Here we compare volumes per atom for 14 crystals of space group R-3m that contain sulfur. The values come from calculations with MACE-MPA-0, run in MACE 0.3.16. The formula fixes the mean atomic mass. It is not an output of the calculations.

| crystal | mean atomic mass (u) | volume per atom (Å³) |
|---|---|---|
| ZrHfS4 | 66.33 | 18.344 |
| TlBiS2 | 119.37 | 28.062 |
| CsIrS2 | 97.31 | 26.752 |
| LiScS2 | 29.00 | 17.939 |
| ScAuS2 | 76.51 | 23.020 |
| HgSn3S4 | 85.62 | 23.986 |
| NaPt2S3 | 84.89 | 20.951 |
| CsLaS2 | 83.98 | 33.151 |
| KCrS2 | 38.80 | 20.523 |
| ZnSn3S4 | 68.72 | 22.786 |
| CdSn3S4 | 74.60 | 23.993 |
| RbBiS2 | 89.64 | 29.661 |
| KYS2 | 48.03 | 26.306 |
| YbZnS2 | 75.64 | 19.401 |

Volume per atom spans from 17.939 Å³ for LiScS2 to 33.151 Å³ for CsLaS2. So CsLaS2 has the largest volume per atom and LiScS2 the smallest volume per atom. There is a tendency here. Crystals with a higher mean atomic mass mostly show a larger volume per atom too.

Take NaPt2S3 and KYS2. NaPt2S3 has the higher mean atomic mass, 84.89 u against 48.03 u. But its volume per atom is smaller, 20.951 Å³ against 26.306 Å³. The same happens with CsIrS2 and CsLaS2. Here CsIrS2 has a higher mean atomic mass (97.31 u, compared with 83.98 u for CsLaS2). Its volume per atom, however, is smaller. The values are 26.752 Å³ for CsIrS2 and 33.151 Å³ for CsLaS2. Consider the series ZnSn3S4 22.786 Å³, CdSn3S4 23.993 Å³, HgSn3S4 23.986 Å³. One element moves down a group, but the volume per atom changes direction along the way.